# Density and volume per atom for a set of crystals that contain potassium

The table lists the density and volume per atom of 6 crystals that contain potassium, calculated with PBE+D4 in the unnamed plane-wave code. The mean atomic mass is not a calculated result but follows directly from the chemical formula.

```
crystal                   mean atomic mass (u)  density (g/cm³)  volume per atom (Å³)
K2S (antifluorite)                        36.8             1.81                  33.7
KCl (zinc blende)                         37.3             1.44                  43.1
KMgF3 (cubic perovskite)                  24.1             3.04                  13.1
KBr (rock salt)                           59.5             2.74                  36.0
KTaO3 (cubic perovskite)                  53.6             6.90                  12.9
K4HgGe2 (R-3m)                            71.7             2.92                  40.8
```

In general, the density is lower where the volume per atom is larger. One deviation concerns K4HgGe2 and K2S: with 40.8 Å³ against 33.7 Å³, K4HgGe2 has the larger volume per atom, yet its density, 2.92 g/cm³, is higher than the 1.81 g/cm³ of K2S. Although the volume per atom of K4HgGe2 exceeds that of K2S, its density is higher. This follows from the heavier atoms of K4HgGe2, with a mean atomic mass of 71.7 u against 36.8 u. The highest density in the table is found for KTaO3, with 6.90 g/cm³. The lowest density is that of KCl, with 1.44 g/cm³.